For a first look at films with (311) faces, the table shows the work function and surface energy of 8 of them, as calculated with PBEsol in the unnamed code.

| crystal | crystal structure | film | work function (eV) | surface energy (J/m²) |
|---|---|---|---|---|
| Mg2Ge(311) | antifluorite | 17.3 Å | 3.8 | 1.22 |
| Mg2Si(311) | antifluorite | 5.7 Å | 4.3 | 1.25 |
| Al2Pt(311) | antifluorite | 14.2 Å | 4.4 | 1.87 |
| Cu(311) | fcc | 4.3 Å | 4.5 | 1.94 |
| AlNi3(311) | Cu3Au type | 5.3 Å | 4.6 | 2.67 |
| Ni3Ge(311) | Cu3Au type | 4.3 Å | 4.8 | 2.19 |
| VIr3(311) | Cu3Au type | 6.9 Å | 4.9 | 3.61 |
| Rh(311) | fcc | 4.6 Å | 5.2 | 2.91 |

Of all the crystals in the table, Rh(311) has the largest work function, 5.2 eV, and Mg2Ge(311) has the smallest, 3.8 eV. Crystals with a larger work function mostly have a higher surface energy as well. Ni3Ge(311) and AlNi3(311) go against this. With 4.8 eV, Ni3Ge(311) has the larger work function (for AlNi3(311) it is 4.6 eV), but the surface energy of Ni3Ge(311), 2.19 J/m², is lower than that of AlNi3(311), 2.67 J/m².